Table of product of resistivity and mean free path, density and Drude plasma energy for crystals of the CsCl type

Product of resistivity and mean free path, density and Drude plasma energy, calculated with optB86b-vdW in VASP 6.6.1, for 11 crystals of the CsCl type. Values are below. Mean atomic mass was taken from the chemical formula. No calculation involved.

| crystal | resistivity × mean free path (×10⁻¹⁶ Ω m²) | density (g/cm³) | Drude plasma energy (eV) | mean atomic mass (u) |
|---|---|---|---|---|
| ReW | 5.0 | 19.91 | 8.490 | 185.0 |
| WMo | 7.0 | 14.74 | 7.480 | 139.9 |
| TaMo | 6.7 | 13.86 | 8.066 | 138.4 |
| CuPd | 9.4 | 10.58 | 5.834 | 85.0 |
| ScAg | 10.6 | 6.45 | 4.870 | 76.4 |
| CaPd | 17.0 | 5.72 | 4.636 | 73.2 |
| MgAg | 9.2 | 6.11 | 8.491 | 66.1 |
| MgPd | 8.0 | 6.90 | 7.716 | 65.4 |
| BePd | 7.8 | 8.57 | 7.109 | 57.7 |
| AlCo | 17.1 | 6.26 | 3.999 | 43.0 |
| AlNi | 7.3 | 5.97 | 7.214 | 42.8 |

Where the mean atomic mass is higher, the density is mostly higher as well. CaPd is an exception with respect to BePd. Its mean atomic mass is higher (73.2 u against 57.7 u), but its density is lower (5.72 g/cm³ against 8.57 g/cm³).

The atoms of CaPd take up more room than those of BePd: 21.26 Å³ against 11.18 Å³ per atom. That is why CaPd is less dense even with heavier atoms. Density is mean atomic mass over volume per atom. For density, ReW is at the top with 19.91 g/cm³ and CaPd at the bottom with 5.72 g/cm³.